# Table of in-plane Young's modulus and minimum direct gap for single layers

The table below gives the in-plane Young's modulus and minimum direct gap of 20 single layers, calculated with LDA in VASP 6.6.1.

```json
[
  {"crystal": "CaSnI2F2", "in-plane Young's modulus (N/m)": 58.4, "minimum direct gap (eV)": 2.39},
  {"crystal": "TiSeS", "in-plane Young's modulus (N/m)": 67.4, "minimum direct gap (eV)": 0.68},
  {"crystal": "GeBi2Te3S", "in-plane Young's modulus (N/m)": 83.6, "minimum direct gap (eV)": 0.49},
  {"crystal": "PbSb2Te2Se2", "in-plane Young's modulus (N/m)": 75.2, "minimum direct gap (eV)": 0.22},
  {"crystal": "Al2SeS", "in-plane Young's modulus (N/m)": 78.3, "minimum direct gap (eV)": 2.62},
  {"crystal": "AlN", "in-plane Young's modulus (N/m)": 115.0, "minimum direct gap (eV)": 3.67},
  {"crystal": "PtSe2", "in-plane Young's modulus (N/m)": 69.2, "minimum direct gap (eV)": 1.57},
  {"crystal": "Ga2TeSe", "in-plane Young's modulus (N/m)": 67.2, "minimum direct gap (eV)": 1.19},
  {"crystal": "MgO", "in-plane Young's modulus (N/m)": 128.5, "minimum direct gap (eV)": 3.63},
  {"crystal": "HfO2", "in-plane Young's modulus (N/m)": 171.9, "minimum direct gap (eV)": 5.18},
  {"crystal": "In2TeSe", "in-plane Young's modulus (N/m)": 48.1, "minimum direct gap (eV)": 1.08},
  {"crystal": "SrSnI2F2", "in-plane Young's modulus (N/m)": 53.9, "minimum direct gap (eV)": 2.41},
  {"crystal": "PbTe", "in-plane Young's modulus (N/m)": 51.2, "minimum direct gap (eV)": 1.07},
  {"crystal": "WTe2", "in-plane Young's modulus (N/m)": 99.0, "minimum direct gap (eV)": 1.24},
  {"crystal": "YTeCl", "in-plane Young's modulus (N/m)": 36.3, "minimum direct gap (eV)": 1.97},
  {"crystal": "ZrO2", "in-plane Young's modulus (N/m)": 161.1, "minimum direct gap (eV)": 4.78},
  {"crystal": "HfS2", "in-plane Young's modulus (N/m)": 83.6, "minimum direct gap (eV)": 1.89},
  {"crystal": "MgCl2", "in-plane Young's modulus (N/m)": 40.8, "minimum direct gap (eV)": 6.05},
  {"crystal": "WO2", "in-plane Young's modulus (N/m)": 250.0, "minimum direct gap (eV)": 1.94},
  {"crystal": "PtTe2", "in-plane Young's modulus (N/m)": 64.2, "minimum direct gap (eV)": 1.07}
]
```

The largest minimum direct gap in the table belongs to MgCl2, at 6.05 eV, and the smallest to PbSb2Te2Se2, at 0.22 eV. For this set of crystals, minimum direct gap and in-plane Young's modulus appear to be unrelated.